## Formation energies for a set of crystals of space group P3m1

This table gives calculated values of formation energies for 10 crystals of space group P3m1. The calculations were done with PBEsol in GPAW. The mean atomic mass is included for comparison. It follows from the formula rather than from the calculations.

```
crystal,formation energy (eV/atom),mean atomic mass (u)
InCuAgPd3,-0.284,100.92
LaAgSO,-1.747,73.71
CoIrRu,0.088,117.41
CdAu3Sn,-0.145,164.41
Al3In3Sb4As2,-0.151,88.52
GeSnPb3C3,1.148,106.12
MgCd3Cu2O6,-1.062,48.72
NiCuS2,-0.271,46.59
Zr2TaSiC2,-0.838,69.25
Cd6Te3Se2S,-0.456,103.94
```

Broadly speaking, where the mean atomic mass is higher, the formation energy is higher as well. Not every pair follows this. The formation energy of LaAgSO (-1.747 eV/atom) is lower than that of NiCuS2 (-0.271 eV/atom), even though LaAgSO has a higher mean atomic mass, 73.71 u against 46.59 u. Of the crystals in the table, GeSnPb3C3 has the highest formation energy, at 1.148 eV/atom, and LaAgSO has the lowest, at -1.747 eV/atom.